## Calculated minimum direct gap, density and lattice parameter a for a set of crystals with the rock-salt structure

Gathered in the table are 7 crystals with the rock-salt structure, together with their minimum direct gap, density and lattice parameter a as calculated with VASP using revTPSS.

```json
[
  {"crystal": "ZnO", "minimum direct gap (eV)": 2.1, "density (g/cm³)": 6.88, "a (Å)": 4.28},
  {"crystal": "MgSe", "minimum direct gap (eV)": 2.9, "density (g/cm³)": 4.17, "a (Å)": 5.48},
  {"crystal": "MgO", "minimum direct gap (eV)": 4.7, "density (g/cm³)": 3.55, "a (Å)": 4.23},
  {"crystal": "NaCl", "minimum direct gap (eV)": 5.4, "density (g/cm³)": 2.14, "a (Å)": 5.66},
  {"crystal": "MgS", "minimum direct gap (eV)": 4.0, "density (g/cm³)": 2.65, "a (Å)": 5.21},
  {"crystal": "NaH", "minimum direct gap (eV)": 5.2, "density (g/cm³)": 1.45, "a (Å)": 4.79},
  {"crystal": "GaN", "minimum direct gap (eV)": 2.6, "density (g/cm³)": 7.32, "a (Å)": 4.24}
]
```

At one end of the range of densities stands GaN with 7.32 g/cm³, at the other NaH with 1.45 g/cm³. On the whole, the density and the minimum direct gap move in opposite directions: where the density is higher, the minimum direct gap is usually smaller. A counterexample is provided by MgO, whose density is higher than that of MgS (3.55 g/cm³ against 2.65 g/cm³) while its minimum direct gap is larger (4.7 eV against 4.0 eV). In the sequence MgO 3.55 g/cm³, MgS 2.65 g/cm³, MgSe 4.17 g/cm³, which differs only in one element taken from successive rows of a group, the density goes up at some steps and down at others.